The table lists the mean nearest-neighbour distance and density of 11 crystals that contain phosphorus, calculated with PBEsol in the unnamed code. The mean atomic mass in the table was not a calculated result but followed from the formula.

```
crystal	structure	mean atomic mass (u)	mean nearest-neighbour distance (Å)	density (g/cm³)
B2PN	Cm	16.65	1.682	3.243
Ag3PO4	Pnma	52.32	1.833	6.360
RuP4	P-1	44.99	2.210	4.878
Al3GaP4	P-43m	34.32	2.365	2.796
Al6GaP7	R3m	32.03	2.366	2.605
Ge3Sn3P8	P-6	58.70	2.372	3.797
Au4SiPbBi2P2	Amm2	150.31	2.426	10.136
Al3In2As4P	Imm2	64.12	2.461	4.393
AlInSbP	R3m	73.63	2.553	4.534
Ba2Ag2SbP	P-6m2	107.19	2.923	6.401
Ba3Na3Bi2P	P-6	103.32	3.237	5.242
```

Across the table, the mean nearest-neighbour distance ranged from 1.682 Å for B2PN to 3.237 Å for Ba3Na3Bi2P. The mean nearest-neighbour distance mostly rose with the mean atomic mass across the table. Ag3PO4 (mean atomic mass 52.32 u, mean nearest-neighbour distance 1.833 Å) and Al6GaP7 (mean atomic mass 32.03 u, mean nearest-neighbour distance 2.366 Å) did not fit: the crystal with the higher mean atomic mass had the smaller mean nearest-neighbour distance.